## Table of distance to the site's neighbours and change in volume per atom for point defects in crystals that contain mercury

Listed here are distance to the site's neighbours and change in volume per atom for 15 point defects in crystals that contain mercury. They were obtained from calculations with VASP 6.6.1 at the PBEsol level.

```
crystal      crystal structure                      defect  mean distance to neighbours (Å)  change in volume (%)
CuHg3S4                   Pmm2                    16.7% Ga                             2.32                −2.218
MgHgS2                    P3m1                      25% Ga                             2.33                −1.236
Cd2HgSeS2                 P3m1  Mn-doped, cell of 24 atoms                             2.43                −1.610
Hg2TeSe                    R3m  Cu-doped, cell of 28 atoms                             2.46                −3.126
ZnCd2HgS4                 P3m1  Ag-doped, cell of 32 atoms                             2.46                −1.049
MgZn3Hg2Te6                 Cm                    16.7% As                             2.54                −4.059
Cd2HgS3                   P3m1  Se-doped, cell of 36 atoms                             2.63                 0.747
Zn2HgTe2Se                P3m1  Ga-doped, cell of 24 atoms                             2.68                 1.498
HgTe                  wurtzite  Sb-doped, cell of 36 atoms                             2.72                −0.383
Cd3HgTe4                   R3m  Sb-doped, cell of 32 atoms                             2.73                −0.332
CdHg2Te3                  P3m1  Sb-doped, cell of 24 atoms                             2.73                −0.533
InHgPt                P4_2/mmc                      25% Au                             2.83                 1.545
Zn2BeHg3S6                  Cm                     8.33% I                             2.85                 6.994
Hg2SeS                    P3m1  Br-doped, cell of 36 atoms                             2.94                 1.386
LaZnHg2                Heusler  Cd-doped, cell of 32 atoms                             3.14                 0.590
```

- The largest change in volume per atom in the table belongs to Zn2BeHg3S6 with 8.33% I (6.994 %), the smallest to MgZn3Hg2Te6 with 16.7% As (−4.059 %).
- Crystals with a larger distance to the site's neighbours tend to have a larger change in volume per atom as well, though not in every case.
- A counterexample is MgZn3Hg2Te6 with 16.7% As against MgHgS2 with 25% Ga: its distance to the site's neighbours is larger (2.54 Å against 2.33 Å), but its change in volume per atom of −4.059 % is smaller than the −1.236 % of MgHgS2 with 25% Ga.